Maximum zone-centre phonon frequency without LO shift and elastic constant C33 in crystals that contain chlorine

Below you find the maximum zone-centre phonon frequency without LO shift and elastic constant C33 of 12 crystals that contain chlorine. None of these values were measured. They were calculated with PBE+D3(BJ) in VASP.

```
crystal    structure  max. phonon at Γ, no LO shift (cm⁻¹)  C33 (GPa)
Cd2I3Cl         R-3m                                175.64         20
ZnCl2       P4_2/nmc                                309.27         16
Ag4I3Cl         P3m1                                196.11         28
ZnCl2           R-3m                                253.10         26
TaPbPCl         P3m1                                442.39         63
LaTeCl        P6_3mc                                186.79         66
Zn2BrCl3        P3m1                                266.75         25
BiClO         P4/nmm                                465.96         53
Cd2BrCl3        P3m1                                229.34         22
Ca2H2BrCl       P4mm                               1029.70         32
SiPbCl6         P312                                380.63         16
Cu2ICl          P4mm                                203.25         24
```

Does the maximum zone-centre phonon frequency without LO shift depend on the elastic constant C33 here? The table gives no clear sign of it.